## Films with (110) faces: work function, density of states near the Fermi level, mean nearest-neighbour distance and surface energy

Below are 15 films with (110) faces with their work function, density of states near the Fermi level, mean nearest-neighbour distance and surface energy, calculated with r2SCAN using VASP.

```
crystal       crystal structure    film  work function (eV)  DOS within 0.2 eV of the Fermi level (states/eV per atom)  mean nearest-neighbour distance (Å)  surface energy (J/m²)
MgGaIn2(110)              I-4m2   6.6 Å                 4.1                                                      0.426                               2.9806                  0.544
LiHg(110)             CsCl type   4.6 Å                 3.3                                                      0.574                               2.8962                  0.575
WMo2(110)                I4/mmm  11.1 Å                 4.6                                                      0.682                               2.6646                  3.173
InNi(110)             CsCl type  11.0 Å                 4.6                                                      0.569                               2.6516                  1.012
W3Mo4(110)                 C2/m  12.9 Å                 4.4                                                      0.626                               2.6449                  3.350
W6Mo(110)                  C2/m   8.7 Å                 4.6                                                      0.719                               2.6274                  3.729
SrSi2(110)             I4_1/amd  14.0 Å                 3.3                                                      0.320                               2.6051                  0.720
ZnRu2Ge(110)             P4/mmm   8.4 Å                 4.7                                                      1.179                               2.5446                  1.770
WSi2(110)                I4/mmm  11.3 Å                 4.3                                                      0.404                               2.5340                  2.426
NiPtRu2(110)               Pmmm   8.7 Å                 5.3                                                      1.477                               2.5122                  2.146
RuMoSi(110)        half-Heusler   6.1 Å                 4.3                                                      0.756                               2.4278                  2.619
SrCaN(110)                 P2/m  12.6 Å                 2.2                                                      0.338                               2.4213                  0.610
Cr2In(110)               I4/mmm  10.6 Å                 4.7                                                      0.860                               2.3856                  1.510
TiTaC2(110)              P4/mmm   6.6 Å                 3.7                                                      0.284                               2.1468                  1.677
TiNbC2(110)              P4/mmm   8.8 Å                 3.8                                                      0.243                               2.1322                  1.550
```

By density of states near the Fermi level, NiPtRu2(110) comes out on top with 1.477 states/eV per atom and TiNbC2(110) at the bottom with 0.243 states/eV per atom. On the whole, the work function and the density of states near the Fermi level rise together, though not in every case.

Compare InNi(110) and RuMoSi(110). The work function is 4.6 eV for InNi(110) and 4.3 eV for RuMoSi(110), so InNi(110) has the larger work function. Still, its density of states near the Fermi level of 0.569 states/eV per atom is lower than the 0.756 states/eV per atom of RuMoSi(110). Crystals that contain ruthenium (3 of them) average 1.137 states/eV per atom in density of states near the Fermi level, against 0.504 states/eV per atom for the remainder.